### Table of band gaps for crystals that contain indium

This table gives the band gaps of 10 crystals that contain indium as calculated with HSE03 in the unnamed code. The geometries come from a prior relaxation with PBEsol, a method other than the one used for the properties. Mean atomic masses were worked out from the formulas and do not depend on the method of calculation.

<table>
<tr><th>crystal</th><th>structure</th><th>mean atomic mass (u)</th><th>band gap (eV)</th></tr>
<tr><td>AlIn5AsP5</td><td>P3m1</td><td>69.2</td><td>1.15</td></tr>
<tr><td>Sc3AlInN5</td><td>Cm</td><td>34.7</td><td>1.82</td></tr>
<tr><td>Sc4In2O9</td><td>Cm</td><td>36.9</td><td>4.19</td></tr>
<tr><td>Al3GaIn2As6</td><td>C2</td><td>69.2</td><td>1.47</td></tr>
<tr><td>AlGa3In2As6</td><td>Cm</td><td>76.3</td><td>0.79</td></tr>
<tr><td>GaIn3As2P2</td><td>P-4m2</td><td>78.2</td><td>0.89</td></tr>
<tr><td>Sc4InN5</td><td>I4/m</td><td>36.5</td><td>1.83</td></tr>
<tr><td>Sc4Al2GaInN8</td><td>P2/m</td><td>33.1</td><td>1.82</td></tr>
<tr><td>Sc2InN3</td><td>P-3m1</td><td>41.1</td><td>1.68</td></tr>
<tr><td>Al2In2Sb3As</td><td>Cmm2</td><td>90.5</td><td>0.75</td></tr>
</table>

As a rule, where the band gap is larger, the mean atomic mass is lower. Compare Sc4In2O9 with Sc4Al2GaInN8: although Sc4In2O9 has the larger band gap, 4.19 eV as opposed to 1.82 eV, its mean atomic mass (36.9 u) is higher than that of Sc4Al2GaInN8 (33.1 u). The largest band gap in this set belongs to Sc4In2O9 (4.19 eV) and the smallest to Al2In2Sb3As (0.75 eV). For the 5 crystals that contain scandium, the band gap averages 2.27 eV. The others average 1.01 eV.